Table of volume per atom and density of states near the Fermi level for crystals of space group F-43m

The following table covers 11 crystals of space group F-43m. The volume per atom and density of states near the Fermi level given there were calculated in VASP with PBEsol. Whether each of these crystals can be made is not something these calculations reveal, and a number of them exist only on paper.

| crystal | volume per atom (Å³) | DOS within 0.2 eV of the Fermi level (states/eV per atom) |
|---|---|---|
| LiLaTiNbO6 | 11.985 | 0.21 |
| TiInAgPd | 16.659 | 0.60 |
| NiAu2Sn | 16.503 | 0.53 |
| ScZrPt4 | 17.064 | 0.70 |
| ScAlCdPt | 17.322 | 0.46 |
| YScIr4 | 16.988 | 0.64 |
| KLaHfNbO6 | 13.224 | 0.25 |
| KLiCrCl6 | 22.937 | 0.61 |
| InBH4S | 9.699 | 0.11 |
| InBSCl4 | 23.534 | 1.57 |
| Li2AlPt | 13.454 | 0.34 |

Crystals with a larger volume per atom tend, on the whole, to have a higher density of states near the Fermi level as well. For ScAlCdPt and TiInAgPd the tendency is reversed. The volume per atom is 17.322 Å³ for ScAlCdPt and 16.659 Å³ for TiInAgPd, while the density of states near the Fermi level is 0.46 states/eV per atom and 0.60 states/eV per atom, so that the density of states near the Fermi level of ScAlCdPt is lower despite its larger volume per atom. A further exception concerns KLiCrCl6 and ScZrPt4: KLiCrCl6 has the larger volume per atom of the two (22.937 Å³ against 17.064 Å³), yet its density of states near the Fermi level is lower than that of ScZrPt4 (0.61 states/eV per atom against 0.70 states/eV per atom).